Set: 8 crystals of space group C222_1 that contain oxygen. Quantities: band gap and lattice parameter c. Source: PBE calculations in the unnamed code.

```
crystal    band gap (eV)  c (Å)
SiCO4               6.38  6.306
NaLiAl2O4           4.05  6.717
CO2                 6.92  6.851
SiGeO4              4.22  7.119
SnSiO4              2.97  7.577
SiO2                5.52  8.397
GeO2                3.26  8.742
SnO2                2.07  9.786
```

The lattice parameter c is largest for SnO2 and smallest for SiCO4. The two values are 9.786 Å and 6.306 Å. In most cases, where the band gap is larger, the lattice parameter c is smaller. Compare SiO2 and NaLiAl2O4. SiO2 has the larger band gap, 5.52 eV against 4.05 eV. Its lattice parameter c, 8.397 Å, is still larger than the 6.717 Å of NaLiAl2O4.